We calculated the elastic constant C12 and transverse speed of sound of 14 crystals of space group P6_3/mmc with PBEsol, using the unnamed plane-wave code, and the results are given below.

```json
[
  {"crystal": "RbBiTe2", "C12 (GPa)": 18.60, "transverse speed of sound (km/s)": 1.55},
  {"crystal": "ScTlS2", "C12 (GPa)": 32.97, "transverse speed of sound (km/s)": 2.34},
  {"crystal": "Zr2SnC", "C12 (GPa)": 66.66, "transverse speed of sound (km/s)": 3.49},
  {"crystal": "AlCuO2", "C12 (GPa)": 77.24, "transverse speed of sound (km/s)": 4.02},
  {"crystal": "V2InN", "C12 (GPa)": 103.00, "transverse speed of sound (km/s)": 3.51},
  {"crystal": "Ta2Al3Ir", "C12 (GPa)": 112.67, "transverse speed of sound (km/s)": 3.13},
  {"crystal": "TiAg3", "C12 (GPa)": 114.58, "transverse speed of sound (km/s)": 2.00},
  {"crystal": "Nb2SbC", "C12 (GPa)": 132.27, "transverse speed of sound (km/s)": 3.08},
  {"crystal": "NbNi3", "C12 (GPa)": 162.06, "transverse speed of sound (km/s)": 3.29},
  {"crystal": "V4SiC3", "C12 (GPa)": 162.63, "transverse speed of sound (km/s)": 5.36},
  {"crystal": "Ta4SiC3", "C12 (GPa)": 192.44, "transverse speed of sound (km/s)": 3.45},
  {"crystal": "PaPt3", "C12 (GPa)": 193.79, "transverse speed of sound (km/s)": 1.85},
  {"crystal": "NbPt3", "C12 (GPa)": 197.10, "transverse speed of sound (km/s)": 2.44},
  {"crystal": "TiRe2", "C12 (GPa)": 246.01, "transverse speed of sound (km/s)": 2.22}
]
```

Across the table, the elastic constant C12 gave no clear indication of the transverse speed of sound. Averaged over the 4 crystals that contain carbon, the transverse speed of sound was 3.85 km/s, compared with 2.63 km/s for the others. A close match in elastic constant C12 between NbNi3 and V4SiC3, 162.06 GPa and 162.63 GPa, did not carry over to the transverse speed of sound, which was 3.29 km/s and 5.36 km/s. For transverse speed of sound, the extremes were V4SiC3 at 5.36 km/s and RbBiTe2 at 1.55 km/s.